What follows is a table of longitudinal speed of sound, elastic constant C44 and elastic constant C33 for 10 crystals of space group P3m1, computed with SevenNet at the SevenNet-l3i5 level.

| crystal | longitudinal speed of sound (km/s) | C44 (GPa) | C33 (GPa) |
|---|---|---|---|
| Si7PbC8 | 8.62 | 88.8 | 378 |
| GaAlN2 | 8.30 | 91.4 | 351 |
| TaNbSi3C5 | 7.04 | 45.7 | 340 |
| VWCN | 6.87 | 130.6 | 696 |
| Ta2WCN2 | 6.08 | 154.2 | 675 |
| Al3CuIr | 5.32 | 37.6 | 283 |
| LuYO3 | 4.97 | 75.4 | 169 |
| HfWC | 4.94 | 88.9 | 366 |
| Al2SbAs | 4.70 | 20.4 | 98 |
| Hg4TeSe3 | 2.67 | 9.6 | 63 |

A higher elastic constant C33 mostly goes together with a higher elastic constant C44 in this set, with some exceptions. Set against GaAlN2, Si7PbC8 breaks the pattern: with 378 GPa its elastic constant C33 is higher than the 351 GPa of GaAlN2, but with 88.8 GPa its elastic constant C44 is lower than the 91.4 GPa of GaAlN2.

The elastic constant C44 ranges from 9.6 GPa for Hg4TeSe3 up to 154.2 GPa for Ta2WCN2. Taken together, the 3 crystals in the table that contain nitrogen reach a mean elastic constant C44 of 125.4 GPa, while the others average 52.3 GPa.